**Table: band gap, formation energy and effective electron mass, crystals that contain scandium**

Below are 6 crystals that contain scandium with their band gap, formation energy and effective electron mass. All values were calculated in GPAW 26.7.0 at the MS2 level.

```
crystal    structure  band gap (eV)  formation energy (eV/atom)  electron mass (mₑ)
Li2ScAsS4       C2/m           1.87                     −1.2940                1.02
Li2ScBiS4       C2/m           1.84                     −1.3732                0.98
Y2ScAlO6       P-6m2           3.55                     −3.4852                0.90
ScAl2InN4       P4mm           0.92                     −0.9772                0.33
ScInN2         P-4m2           1.31                     −0.8105                0.26
ScInN2        P4/mmm           0.65                     −0.8802                0.11
```

Most crystals with a larger band gap have a lower formation energy, but the trend is not strict. Compare Li2ScAsS4 with Li2ScBiS4: Li2ScAsS4 has the larger band gap (1.87 eV against 1.84 eV) but the higher formation energy (−1.2940 eV/atom against −1.3732 eV/atom). Range of band gap: from 0.65 eV for ScInN2 (P4/mmm) up to 3.55 eV for Y2ScAlO6.